# The distance to the site's neighbours, substitution energy and change in volume per atom of lanthanum-doped crystals

Below are 13 lanthanum-doped crystals with their distance to the site's neighbours, substitution energy and change in volume per atom, each calculated with PBEsol using VASP.

```
crystal     crystal structure                      defect  mean distance to neighbours (Å)  substitution energy (eV)  change in volume (%)
Ba3Si4               P4_2/mnm  La-doped, cell of 28 atoms                           3.2085                    -0.616                 -2.60
BaMg2                P6_3/mmc  La-doped, cell of 36 atoms                           3.7740                     0.249                 -1.50
BaPtSi3                  I4mm  La-doped, cell of 25 atoms                           3.3074                    -1.110                 -1.38
Ba3SrNb2O9              P-3m1  La-doped, cell of 30 atoms                           2.8437                     0.319                 -1.22
SrAl4                  I4/mmm  La-doped, cell of 25 atoms                           3.4489                    -0.521                 -0.99
Y                         hcp  La-doped, cell of 36 atoms                           3.5591                     0.102                  0.37
YScGaAu                 P-43m  La-doped, cell of 32 atoms                           3.1059                     0.441                  1.11
Lu2Al8Co               P4/mmm  La-doped, cell of 33 atoms                           2.9983                     0.663                  1.61
CaHF             half-Heusler  La-doped, cell of 24 atoms                           2.4129                     1.329                  3.05
Sc2Si2O7                Fd-3m  La-doped, cell of 44 atoms                           2.2686                     1.355                  3.31
Ba2ScNbO6               Fm-3m  La-doped, cell of 40 atoms                           2.2887                     2.277                  4.03
ZrHf2SnO8                Pmmm  La-doped, cell of 24 atoms                           2.2976                     3.965                  4.65
TiNiSn           half-Heusler  La-doped, cell of 24 atoms                           2.6858                     1.175                  4.80
```

The change in volume per atom is largest for La-doped TiNiSn, with 4.80 %, and smallest for La-doped Ba3Si4, with -2.60 %. Crystals with a higher substitution energy mostly have a larger change in volume per atom as well, though the trend is not strict. Compare La-doped BaMg2 and La-doped SrAl4. The substitution energy is higher for La-doped BaMg2 (0.249 eV against -0.521 eV), but the change in volume per atom of La-doped BaMg2 is smaller (-1.50 % against -0.99 %), contrary to the trend. If we split the table, the 5 crystals that contain barium come to a mean change in volume per atom of -0.53 %, compared with 2.24 % for the remaining ones.

For the defect energies, the defects are neutral and atoms are exchanged with the pure elements.